### Calculated surface energy and mean nearest-neighbour distance, films with (11-20) faces

Below are surface energy and mean nearest-neighbour distance for 13 films with (11-20) faces. All numbers come from our own PET-MAD-S 1.6+D3(BJ) calculations in UPET.

| crystal | crystal structure | film | surface energy (J/m²) | mean nearest-neighbour distance (Å) |
|---|---|---|---|---|
| InAlSb2(11-20) | R3m | 4.5 Å | 0.561 | 2.663 |
| In2AsP(11-20) | R3m | 4.2 Å | 0.646 | 2.522 |
| Zn5Te3Se2(11-20) | R3m | 8.4 Å | 0.473 | 2.496 |
| ZnGaPS(11-20) | R3m | 5.7 Å | 0.927 | 2.293 |
| Al3GaAsP3(11-20) | R3m | 5.8 Å | 1.121 | 2.340 |
| AlInP2(11-20) | R3m | 4.0 Å | 0.795 | 2.347 |
| ScInPN(11-20) | R3m | 5.6 Å | 1.059 | 2.159 |
| AlGa3As3P(11-20) | R3m | 6.0 Å | 0.949 | 2.393 |
| Sr2CaF6(11-20) | P-3m1 | 3.9 Å | 0.687 | 2.306 |
| HgCdTe2(11-20) | R3m | 9.4 Å | 0.341 | 2.776 |
| MgZnO2(11-20) | P3m1 | 4.9 Å | 1.591 | 1.900 |
| AlCuTe2(11-20) | P3m1 | 8.5 Å | 0.401 | 2.565 |
| AlGaIn2P4(11-20) | P3m1 | 4.0 Å | 0.725 | 2.367 |

Among these crystals, HgCdTe2(11-20) shows the largest mean nearest-neighbour distance (2.776 Å), while MgZnO2(11-20) shows the smallest (1.900 Å). We see a general tendency for a higher surface energy to go with a smaller mean nearest-neighbour distance.

AlGa3As3P(11-20) and Sr2CaF6(11-20) do not fit the tendency. With the higher surface energy (0.949 J/m² against 0.687 J/m²), AlGa3As3P(11-20) still has the larger mean nearest-neighbour distance (2.393 Å against 2.306 Å). Likewise, the comparison of Al3GaAsP3(11-20) with ZnGaPS(11-20) runs against the tendency. Al3GaAsP3(11-20) has the higher surface energy, 1.121 J/m² compared with 0.927 J/m², but its mean nearest-neighbour distance of 2.340 Å is larger than the 2.293 Å we compute for ZnGaPS(11-20).